The numbers below are calculated, not measured: minimum optical phonon frequency, mean nearest-neighbour distance, maximum zone-centre phonon frequency without LO shift and formation energy for 8 crystals of three elements, obtained with PET-OMat-S in UPET.

\begin{tabular}{lrrrrr}
\hline
crystal & structure & min. optical phonon at Γ (cm⁻¹) & mean nearest-neighbour distance (Å) & max. phonon at Γ, no LO shift (cm⁻¹) & formation energy (eV/atom) \\
\hline
TaNb4C5 & C2/m & 107.5 & 2.23 & 625.90 & -0.55 \\
Zr4Hf3N7 & C2/m & 91.5 & 2.26 & 506.67 & -1.82 \\
CoPdSi & half-Heusler & 229.0 & 2.38 & 359.61 & -0.41 \\
Al2Co5Cu & P3m1 & 64.2 & 2.46 & 367.28 & -0.07 \\
TiAl2Rh & Pmc2\_1 & 57.2 & 2.65 & 375.09 & -0.61 \\
Ti2Al5Co & P4/mmm & 141.0 & 2.69 & 385.43 & -0.42 \\
ZnAuAs & half-Heusler & 23.0 & 2.70 & 88.71 & 0.05 \\
Cd5Se4S & R-3m & -35.7 & 2.84 & 207.85 & -0.48 \\
\hline
\end{tabular}

In this set, ZnAuAs has the highest formation energy, 0.05 eV/atom, and Zr4Hf3N7 the lowest, −1.82 eV/atom. On the whole, maximum zone-centre phonon frequency without LO shift and formation energy move in opposite directions here. Where the maximum zone-centre phonon frequency without LO shift is higher, the formation energy is usually lower. Compare Al2Co5Cu with Cd5Se4S. Although Al2Co5Cu has the higher maximum zone-centre phonon frequency without LO shift, 367.28 cm⁻¹ against 207.85 cm⁻¹, its formation energy of −0.07 eV/atom is higher than that of Cd5Se4S, −0.48 eV/atom. Keep in mind that a negative value among these phonon frequencies marks an imaginary frequency. When one shows up, the structure is not stable in this form.